### Calculated mean nearest-neighbour distance and band gap for single layers

The mean nearest-neighbour distance and band gap of 11 single layers were calculated with PBE, using CP2K, and are collected in the table.

```
crystal        mean nearest-neighbour distance (Å)  band gap (eV)
NbSeO                                         2.28            0.0
CdGeCl6                                       2.39            2.4
ReMo2SeS5                                     2.41            0.0
W3SeS5                                        2.43            1.8
Nb2WMoSe2S6                                   2.45            0.0
NbSeS                                         2.53            0.0
MgSc2Se4                                      2.57            1.5
TiPt2Te2Se4                                   2.57            0.3
Zr2PtSe6                                      2.61            0.7
Nb2W2Te3Se5                                   2.62            0.0
Sc3Sb3Te6Se2S                                 2.86            0.9
```

The smallest mean nearest-neighbour distance in the table is that of NbSeO (2.28 Å), and the largest mean nearest-neighbour distance is that of Sc3Sb3Te6Se2S (2.86 Å). The table reveals no consistent connection between band gap and mean nearest-neighbour distance.